We ran PBE calculations in CP2K for 14 films with (101) faces, and the table shows the resulting work function and density of states near the Fermi level. The structures used here were relaxed beforehand with PBEsol.

```
crystal,crystal structure,film,work function (eV),DOS within 0.2 eV of the Fermi level (states/eV per atom)
Zr2Ni(101),I4/mcm,10.0 Å,3.537,1.133
CoMo2(101),I4/mcm,9.2 Å,3.744,1.217
BaCo2As2(101),I4/mmm,7.3 Å,3.745,0.604
BaMn2P2(101),I4/mmm,7.2 Å,3.945,0.754
BaNi2As2(101),I4/mmm,11.5 Å,4.174,0.692
LaCo2P2(101),I4/mmm,7.1 Å,4.216,0.592
CoSn2(101),I4/mcm,8.2 Å,4.310,0.704
SrCo2P2(101),I4/mmm,10.6 Å,4.425,0.639
SrNi2Ge2(101),I4/mmm,3.8 Å,4.593,0.385
Ni2B(101),I4/mcm,6.4 Å,4.895,0.654
CoNiSi4(101),P4/mmm,12.3 Å,4.949,0.263
WMoSi4(101),P4/mmm,5.9 Å,5.061,0.627
NiRuSi4(101),P4/mmm,12.7 Å,5.129,0.322
CuO(101),P4_2/mmc,10.1 Å,5.456,0.558
```

Looking at density of states near the Fermi level and work function side by side, most crystals with a higher density of states near the Fermi level show a smaller work function. An example that goes the other way: the density of states near the Fermi level of CoSn2(101) (0.704 states/eV per atom) is higher than that of BaCo2As2(101) (0.604 states/eV per atom), and still CoSn2(101) has a larger work function, 4.310 eV compared with 3.745 eV. Averaged over the 3 crystals that contain silicon, the density of states near the Fermi level is 0.404 states/eV per atom. For the remaining crystals it is 0.721 states/eV per atom.